Exercise: density, mean nearest-neighbour distance and formation energy for crystals that contain aluminium

This exercise uses 17 crystals that contain aluminium. Their density, mean nearest-neighbour distance and formation energy come from calculations with r2SCAN in VASP 6.6.1. Note the mean atomic mass column. It is taken from the formula, not from the calculations.

| crystal | mean atomic mass (u) | density (g/cm³) | mean nearest-neighbour distance (Å) | formation energy (eV/atom) |
|---|---|---|---|---|
| Al2TeSe (P4/mmm) | 65.1 | 5.178 | 2.964 | 0.137 |
| Hf6AlSn (Pm-3) | 152.1 | 12.028 | 2.818 | -0.195 |
| Y3AlC (Pm-3m) | 61.1 | 4.348 | 2.646 | -0.584 |
| AlGa3TlAs5 (R3m) | 81.5 | 5.583 | 2.474 | -0.353 |
| Al7CoCu4 (Cmm2) | 41.8 | 5.048 | 2.404 | -0.103 |
| Al2Ga2SbP3 (Pm) | 51.0 | 3.799 | 2.401 | -0.498 |
| Al5GaAs2P4 (Cm) | 39.9 | 3.119 | 2.382 | -0.662 |
| Al4Cu4Te3SeS4 (P1) | 59.5 | 4.513 | 2.370 | -0.697 |
| Al2Ga6AsP7 (P3m1) | 47.8 | 3.851 | 2.369 | -0.550 |
| AlGaAg2S4 (P222_1) | 55.1 | 4.290 | 2.339 | -0.780 |
| ZrHfTiAlN (Amm2) | 71.7 | 7.452 | 2.305 | -1.087 |
| Al3InP3N (Pmm2) | 37.8 | 3.415 | 2.244 | -0.638 |
| ZrZnAl2N4 (Pm) | 33.3 | 4.611 | 1.922 | -1.302 |
| Al3WMo2O12 (C2/m) | 36.0 | 5.984 | 1.882 | -2.684 |
| AlSiCN (P3m1) | 20.3 | 3.245 | 1.846 | -0.987 |
| AlB5O (C2/m) | 13.9 | 2.663 | 1.646 | -0.571 |
| CsAlC2O6 (R-3) | 28.0 | 3.538 | 1.524 | -2.113 |

Of all the crystals, Al2TeSe has the highest formation energy. It is 0.137 eV/atom. At the other end stands Al3WMo2O12, with -2.684 eV/atom. As a rule, the mean nearest-neighbour distance is larger in the crystals whose formation energy is higher. The rule is not strict. The trend has exceptions. One is AlB5O. Its formation energy is -0.571 eV/atom, above the -0.780 eV/atom of AlGaAg2S4. But its mean nearest-neighbour distance, 1.646 Å, is smaller than the 2.339 Å of AlGaAg2S4. Take the 3 crystals that contain oxygen. Their formation energy is -1.789 eV/atom on average. The remaining crystals average -0.593 eV/atom.